**Data for sheets that contain silicon: layer spacing, energy above the bulk, density of states near the Fermi level and mean nearest-neighbour distance**

Calculations with PBE+D3(BJ) in VASP 6.6.1 were performed for 7 sheets that contain silicon, and the resulting layer spacing, energy above the bulk, density of states near the Fermi level and mean nearest-neighbour distance are collected in the table below.

<table>
<tr><th>crystal</th><th>form</th><th>layer spacing (Å)</th><th>energy above the bulk (J/m²)</th><th>DOS within 0.2 eV of the Fermi level (states/eV per atom)</th><th>mean nearest-neighbour distance (Å)</th></tr>
<tr><td>AgSiF6</td><td>2 layers</td><td>4.0296</td><td>0.386</td><td>0.66</td><td>1.76</td></tr>
<tr><td>ZnSiCS</td><td>2 layers</td><td>5.9102</td><td>0.517</td><td>0.24</td><td>1.95</td></tr>
<tr><td>BeSiTeC</td><td>4 layers</td><td>6.2949</td><td>0.662</td><td>0.20</td><td>2.02</td></tr>
<tr><td>ZnSiS3</td><td>2 layers</td><td>8.9385</td><td>0.451</td><td>0.24</td><td>2.31</td></tr>
<tr><td>ZnSiGe2Te2</td><td>2 layers</td><td>10.9555</td><td>0.673</td><td>0.28</td><td>2.50</td></tr>
<tr><td>Ta2SiS2</td><td>2 layers</td><td>8.5795</td><td>0.594</td><td>0.35</td><td>2.50</td></tr>
<tr><td>SiTe2</td><td>5 layers</td><td>6.5200</td><td>0.458</td><td>0.48</td><td>2.71</td></tr>
</table>

The largest layer spacing in the table is found for ZnSiGe2Te2 (10.9555 Å), the smallest for AgSiF6 (4.0296 Å). For most entries, a larger mean nearest-neighbour distance is accompanied by a larger layer spacing.

SiTe2 and ZnSiS3 run against this tendency. Although SiTe2 has the larger mean nearest-neighbour distance (2.71 Å, compared with 2.31 Å for ZnSiS3), its layer spacing of 6.5200 Å is smaller than the 8.9385 Å of ZnSiS3. The mean layer spacing is 8.6014 Å among the 3 crystals that contain zinc and 6.3560 Å among those that do not.